### Calculated density of states near the Fermi level, work function and mean nearest-neighbour distance across films with (110) faces

Here we have 18 films with (110) faces. Their density of states near the Fermi level, work function and mean nearest-neighbour distance were computed with PBEsol, using VASP.

```
crystal        crystal structure                     film  DOS within 0.2 eV of the Fermi level (states/eV per atom)  work function (eV)  mean nearest-neighbour distance (Å)
FeCo3(110)                  Pmmm                    6.0 Å                                                       0.93                5.14                                2.425
Ca3La2(110)                    –  10 Å, La at the surface                                                       2.32                2.74                                3.751
HgPtSn(110)         half-Heusler                    6.8 Å                                                       0.60                4.61                                2.741
BeOs2Si(110)             Heusler                    8.1 Å                                                       0.73                5.07                                2.446
BaHg(110)              CsCl type                   11.6 Å                                                       0.85                2.62                                3.415
Al4Ni3(110)                 C2/m                   10.8 Å                                                       0.53                4.34                                2.360
TiMo(110)              CsCl type                   11.1 Å                                                       1.36                4.65                                2.650
Ni2PtMo3(110)                  –  11 Å, Pt at the surface                                                       1.05                4.84                                2.594
YAl(110)               CsCl type                   12.6 Å                                                       0.52                3.54                                3.073
TiAl(110)                 P4/mmm                   11.9 Å                                                       0.91                4.14                                2.770
In2Au(110)                     –   9 Å, Au at the surface                                                       0.39                4.33                                2.821
TiAlNiRu(110)               P4mm                    8.6 Å                                                       0.49                4.59                                2.492
AgPdRh2(110)                   –   8 Å, Ag at the surface                                                       1.66                5.05                                2.636
CoNi2Mo3(110)                  –  11 Å, Co at the surface                                                       0.91                4.48                                2.512
Sn(110)                 I4_1/amd                   12.4 Å                                                       0.58                4.42                                3.001
Al(110)                        –  10 Å, Al at the surface                                                       0.51                4.01                                2.783
Li2GaIr(110)               F-43m                   10.5 Å                                                       0.33                3.90                                2.504
NiPtSiGe(110)             Pmc2_1                    9.1 Å                                                       0.37                4.84                                2.329
```

The work function runs from 2.62 eV for BaHg(110) up to 5.14 eV for FeCo3(110). There is a clear tendency in the table for a larger work function to come with a smaller mean nearest-neighbour distance. The tendency does not hold for AgPdRh2(110) and Al4Ni3(110). The work function is 5.05 eV for AgPdRh2(110) and 4.34 eV for Al4Ni3(110), while the mean nearest-neighbour distance is 2.636 Å and 2.360 Å respectively, so the mean nearest-neighbour distance of AgPdRh2(110) is larger.